# Log entry: minimum direct gaps of crystals of space group R3m that contain sulfur

Calculated values, HSE06@PBE in GPAW 26.7.0: minimum direct gaps for 12 crystals of space group R3m that contain sulfur, one row per crystal. Before these runs, the structures were relaxed with r2SCAN. I took the mean atomic mass from the formula, not from the calculations.

```
crystal    minimum direct gap (eV)  mean atomic mass (u)
CdHgS2                        1.03                  94.3
HgPbS2                        1.65                 118.0
Tl3AsS3                       1.67                 112.0
MgHgS2                        1.68                  72.3
Au3AsS3                       1.70                 108.9
CdPbSeS                       1.80                 107.7
CdZnS2                        2.31                  60.5
ZnPbS2                        2.34                  84.2
Zn2SeS                        2.52                  60.4
Na3SbSeS3                     2.83                  45.7
MgCdS2                        2.84                  50.2
NaCSN                         5.39                  20.3
```

I see a tendency for the mean atomic mass to be lower where the minimum direct gap is larger. Tl3AsS3 and CdHgS2 do not fit the trend: minimum direct gap 1.67 eV against 1.03 eV, yet mean atomic mass 112.0 u against 94.3 u, so the mean atomic mass of Tl3AsS3 is higher.

Of all rows, NaCSN shows the largest minimum direct gap, at 5.39 eV. The smallest minimum direct gap belongs to CdHgS2, at 1.03 eV. The minimum direct gap hardly separates Tl3AsS3 from MgHgS2 (1.67 eV against 1.68 eV), while the mean atomic mass does: 112.0 u against 72.3 u. Whether every crystal here can be made is not something these calculations show. Some are only on paper.